Computed mean nearest-neighbour distance and density for a set of crystals of four elements

We calculated the mean nearest-neighbour distance and density of 14 crystals of four elements with LDA, using VASP 6.6.1, and the results are collected in the following table. The mean atomic mass was obtained from the formula and not from the calculations.

```
crystal     structure  mean atomic mass (u)  mean nearest-neighbour distance (Å)  density (g/cm³)
Hg7Te5SeS          Cm                 153.8                                2.683             8.14
Zr2TeSeS2        P3m1                  75.5                                2.646             5.39
CdHgTeS           R3m                 118.2                                2.577             6.82
Zr2NiPtSi4         Pm                  68.6                                2.415             7.29
HfV2MoS8         P2/m                  52.7                                2.319             5.22
Y2Sc3AlN6        P3m1                  35.3                                2.239             5.11
SrZr2PbO6      P4/mmm                  57.3                                2.219             6.87
Ba2ScTaO6       Fm-3m                  59.7                                2.172             7.36
Ba2ZrPdO6       Fm-3m                  56.8                                2.160             7.19
Ba2ZnWO6        Fm-3m                  62.0                                2.121             8.00
VInPb2O6         Amm2                  67.6                                1.949             8.24
MnNi3B2C2       P-6m2                  34.6                                1.870             7.30
WMo2TeO12        Imm2                  43.5                                1.852             5.37
CrAuC2O6          R-3                  36.9                                1.467             6.01
```

The mean nearest-neighbour distance is largest for Hg7Te5SeS (2.683 Å) and smallest for CrAuC2O6 (1.467 Å). In general, a larger mean nearest-neighbour distance is accompanied by a higher mean atomic mass. One departure from the trend involves HfV2MoS8 and VInPb2O6: HfV2MoS8 has the larger mean nearest-neighbour distance of the two (2.319 Å versus 1.949 Å) but the lower mean atomic mass (52.7 u versus 67.6 u). The mean nearest-neighbour distance of Hg7Te5SeS (2.683 Å) is close to that of Zr2TeSeS2 (2.646 Å), whereas the mean atomic mass is clearly different, 153.8 u against 75.5 u.